On the band gap and effective electron mass of crystals that contain niobium

Calculations with mBJ in VASP 6.6.1 provide the band gap and effective electron mass of 9 crystals that contain niobium, which are set out in the table below. The calculations start from crystal structures that had already been relaxed with PBEsol. Unlike the other columns, the mean atomic mass is not calculated but simply follows from the formula of each crystal.

```
crystal    structure  mean atomic mass (u)  band gap (eV)  electron mass (mₑ)
Na2TaNbO6        R3m                 41.58           3.40                0.74
KNaTaNbO6        R3m                 43.19           3.22                0.69
TaNbAg2O6         R3                 58.56           1.83                0.75
Li2TaNbO6        R-3                 38.37           3.79                0.80
Li2NbPO6          R3                 23.38           4.38                2.60
NbInGe2O8      I-4m2                 40.08           4.08                2.44
KNbO3            R3m                 36.00           2.93                0.85
Sc2TaNbO8       Immm                 40.98           3.19                1.13
YNbO4           Cmmm                 40.97           3.20                1.01
```

Of all the crystals listed, Li2NbPO6 shows the largest effective electron mass (2.60 mₑ), while the smallest effective electron mass belongs to KNaTaNbO6 (0.69 mₑ). On the whole, crystals with a larger effective electron mass tend to have a lower mean atomic mass, although the tendency is not without exceptions. An exception can be seen in Sc2TaNbO8 compared with Li2TaNbO6, since Sc2TaNbO8 has a larger effective electron mass (1.13 mₑ as opposed to 0.80 mₑ) but a higher mean atomic mass (40.98 u as opposed to 38.37 u). Likewise, NbInGe2O8 has a larger effective electron mass than KNbO3, with 2.44 mₑ as opposed to 0.85 mₑ, but its mean atomic mass is higher: 40.08 u for NbInGe2O8 and 36.00 u for KNbO3. These results say nothing about whether each crystal can be made in practice, and some of the structures considered are purely hypothetical.